## Densities of selected crystals of two elements

Using PBE within the unnamed code, we calculated the densities of 17 crystals of two elements. The results are collected in the table. The mean atomic mass is not a computed quantity but follows directly from the chemical formula. The densities given here may be slightly too low, since PBE usually yields volumes a little larger than measured.

\begin{tabular}{lrr}
\hline
crystal & mean atomic mass (u) & density (g/cm³) \\
\hline
Hf4Br (P4/mmm) & 159 & 10.43 \\
TlCo2 (fluorite) & 107 & 10.02 \\
Nb2Ag (cubic Laves) & 98 & 8.70 \\
In3Bi2 (P-3m1) & 152 & 8.57 \\
Ni3Si (P1) & 51 & 7.73 \\
Zr3Nb (Pm-3n) & 92 & 7.02 \\
ZnGe3 (Cu3Au type) & 71 & 6.29 \\
PbF2 (CdI2 type) & 82 & 5.84 \\
AgCl (P-3m1) & 72 & 5.38 \\
Ga2P (Pnnm) & 57 & 4.68 \\
Ba3P2 (P-3m1) & 95 & 4.18 \\
GaB5 (P6/mmm) & 21 & 4.09 \\
MgI (Fd-3m) & 76 & 3.81 \\
Si3F4 (P6/mmm) & 23 & 2.81 \\
Mg5Se2 (P-3m1) & 40 & 2.77 \\
SiCl5 (P-62m) & 34 & 1.68 \\
NaBe4 (Pm-3m) & 12 & 1.56 \\
\hline
\end{tabular}

- Of all entries, Hf4Br shows the highest density, 10.43 g/cm³, whereas the density of NaBe4, 1.56 g/cm³, is the lowest.
- A higher density is, for the most part, accompanied by a higher mean atomic mass.
- This tendency is not without exceptions. Although Ni3Si has the higher density (7.73 g/cm³ against 4.18 g/cm³ for Ba3P2), its mean atomic mass of 51 u is lower than that of Ba3P2, 95 u.
- Density depends on both mean atomic mass and volume per atom. In the case of Ba3P2 and Ni3Si, the heavier atoms of Ba3P2 are more than offset by its volume per atom of 37.7 Å³, compared with 11.0 Å³ for Ni3Si, so that Ba3P2 is the less dense of the two.